The density of states near the Fermi level, minimum optical phonon frequency and density of crystals that contain germanium

This table gathers the density of states near the Fermi level, minimum optical phonon frequency and density of 8 crystals that contain germanium, all computed at the r2SCAN level with the unnamed plane-wave code.

| crystal | structure | DOS within 0.2 eV of the Fermi level (states/eV per atom) | min. optical phonon at Γ (cm⁻¹) | density (g/cm³) |
|---|---|---|---|---|
| Ti3AlGe | Pm-3m | 0.87 | −119.7 | 4.0 |
| GeSn3 | P-4m2 | 0.05 | 47.2 | 5.6 |
| Si3Ge2SnC2 | P3m1 | 0.08 | 66.0 | 4.5 |
| Ge2C | P-3m1 | 0.15 | 69.7 | 5.7 |
| Ti2SiGe | P2/m | 0.50 | 95.7 | 5.4 |
| TiNbGe | P3m1 | 0.72 | 106.8 | 6.8 |
| Zn2Ge | antifluorite | 0.18 | 128.8 | 6.4 |
| TiTaGe2 | R-3m | 0.57 | 138.0 | 8.8 |

Broadly speaking, density and minimum optical phonon frequency increase together in this table. One departure from the rule concerns GeSn3 and Si3Ge2SnC2. Although GeSn3 has the higher density (5.6 g/cm³, compared with 4.5 g/cm³), its minimum optical phonon frequency of 47.2 cm⁻¹ is lower than the 66.0 cm⁻¹ of Si3Ge2SnC2. The highest minimum optical phonon frequency in the table belongs to TiTaGe2 (138.0 cm⁻¹), the lowest to Ti3AlGe (−119.7 cm⁻¹). Where the table lists a negative phonon frequency, the value is in fact imaginary. The structure in this form is therefore not stable.